Elastic constant C13, elastic constant C12 and formation energy for crystals that contain gallium

For 8 crystals that contain gallium, CP2K calculations at the optB88-vdW level give the elastic constant C13, elastic constant C12 and formation energy shown below.

| crystal | C13 (GPa) | C12 (GPa) | formation energy (eV/atom) |
|---|---|---|---|
| GaInS2 (P-6m2) | 11.00 | 25 | -0.7298 |
| AlGaBi2 (I-42d) | 26.68 | 27 | -0.0155 |
| AlGaInAs3 (P3m1) | 27.80 | 36 | -0.3628 |
| YGaN2 (P-4m2) | 110.12 | 63 | -1.0142 |
| GaInSe2 (P-6m2) | 10.62 | 21 | -0.5477 |
| GaInSe2 (R3m) | 12.91 | 22 | -0.5339 |
| AlGaBi2 (P3m1) | 16.27 | 26 | -0.0016 |
| AlGaInSb3 (P3m1) | 21.32 | 26 | -0.1727 |

In this table, elastic constant C13 and formation energy show no clear relation. The 4 entries that contain aluminium average -0.1381 eV/atom in formation energy, against -0.7064 eV/atom for all other entries.